The band gap and Poisson's ratio of crystals that contain tin

The table lists the band gap and Poisson's ratio of 14 crystals that contain tin, all calculated with PBEsol in Quantum ESPRESSO.

```
crystal,structure,band gap (eV),Poisson's ratio
Al3Ni4Sn,Im-3m,0.000,0.325
Mg4GeSn,P4/mmm,0.000,0.217
Sc6InSnB2,Fm-3m,0.000,0.186
SnTe,rock salt,0.000,0.234
Nb6SnSb,Pm-3,0.000,0.336
GeSn,P-3m1,0.000,0.311
LaSnPb2,P4/mmm,0.000,0.302
LiAgPtSn,F-43m,0.000,0.421
SnSe,rock salt,0.000,0.274
SrGaSnH,P3m1,0.444,0.195
Sn3P4,P-43m,0.589,0.223
SnS2,Fd-3m,1.053,0.230
Li2ZnSnS4,I-42m,1.746,0.317
TiCd2SnO6,R3,2.153,0.361
```

The Poisson's ratio does not follow the band gap in any clear way within this set. The Poisson's ratio ranges from 0.186 for Sc6InSnB2 to 0.421 for LiAgPtSn.